# Table of volume per atom and band gap for crystals that contain tantalum

Entries: 9 crystals that contain tantalum. For each, volume per atom and band gap as calculated with revPBE (unnamed code).

```
crystal,structure,volume per atom (Å³),band gap (eV)
Ba2TaAlO6,Fm-3m,13.189,3.6
TaAlPb2O6,Fm-3m,12.619,2.8
TaNbO5,P2/m,18.383,2.5
TaCrC2,P4/mmm,10.462,0.0
BaTaAlPbO6,F-43m,12.904,3.4
TaN,rock salt,10.882,0.0
TaIr3,Cu3Au type,15.229,0.0
Ta2O5,Cmmm,14.275,2.2
TaAu7,Im-3m,18.329,0.0
```

Checked band gap against volume per atom: no clear connection in these data. Of all entries, TaNbO5 has the largest volume per atom and TaCrC2 the smallest (18.383 Å³ and 10.462 Å³).